# Calculated density, effective hole mass and effective electron mass of crystals with the zinc-blende structure

This table lists the density, effective hole mass and effective electron mass of 7 crystals with the zinc-blende structure. All values were calculated with WC in Quantum ESPRESSO.

| crystal | density (g/cm³) | hole mass (mₑ) | electron mass (mₑ) |
|---|---|---|---|
| InP | 4.8 | 0.10 | 0.040 |
| AlP | 2.4 | 0.34 | 0.315 |
| MgSe | 3.3 | 0.49 | 0.184 |
| ZnSe | 5.4 | 0.21 | 0.088 |
| CdS | 4.8 | 0.26 | 0.109 |
| CdTe | 5.8 | 0.13 | 0.052 |
| CdSe | 5.6 | 0.12 | 0.042 |

- In this set, CdTe has the highest density: 5.8 g/cm³. AlP lies at the other end, with 2.4 g/cm³.
- Now compare density and effective electron mass. Crystals with a higher density mostly have a smaller effective electron mass. This is a tendency, not a strict rule.
- Here is a case that breaks the rule. CdTe has a density of 5.8 g/cm³, InP one of 4.8 g/cm³. So the density is higher for CdTe. Its effective electron mass is 0.052 mₑ, though, and that is larger than 0.040 mₑ for InP.